Calculations with rigid-ion Morse, carried out in LAMMPS, provided the mean nearest-neighbour distance and surface energy of the 16 films that contain magnesium given in the table.

| crystal | crystal structure | film | mean nearest-neighbour distance (Å) | surface energy (J/m²) |
|---|---|---|---|---|
| MgSnO3(0001) | R-3 | 13.9 Å | 2.01 | 0.981 |
| Mg3Zn2O5(010) | Immm | 4.2 Å | 2.10 | 1.054 |
| Mg2ZnO3(010) | Immm | 6.3 Å | 2.10 | 1.075 |
| MgGeO3(001) | C2/m | 17.8 Å | 1.83 | 1.126 |
| MgSiO3(100) | C2/m | 20.7 Å | 1.76 | 1.228 |
| Mg3ZnO4(11-20) | P3m1 | 6.4 Å | 1.94 | 1.248 |
| MgZn3O4(11-20) | P3m1 | 8.0 Å | 1.94 | 1.270 |
| MgZn5O6(10-10) | P31m | 9.7 Å | 1.94 | 1.275 |
| MgZn2O3(010) | Imm2 | 19.6 Å | 1.95 | 1.284 |
| CaMgO2(10-10) | R-3m | 4.6 Å | 2.09 | 1.528 |
| ScAlMgO4(11-20) | R3m | 8.1 Å | 1.90 | 1.645 |
| MgTiO3(11-20) | R-3 | 10.2 Å | 1.89 | 1.774 |
| Mg5ZnO6(100) | C2/m | 13.6 Å | 2.07 | 2.003 |
| MgO(110) | rock salt | 13.5 Å | 2.08 | 2.017 |
| MgZr2O5(001) | Cmcm | 15.6 Å | 2.02 | 2.528 |
| MgZnO2(010) | Cmmm | 11.8 Å | 1.92 | 2.921 |

Of the crystals listed, MgZnO2(010) has the highest surface energy (2.921 J/m²) and MgSnO3(0001) the lowest surface energy (0.981 J/m²). Within this set, the surface energies and mean nearest-neighbour distances show no evident correlation.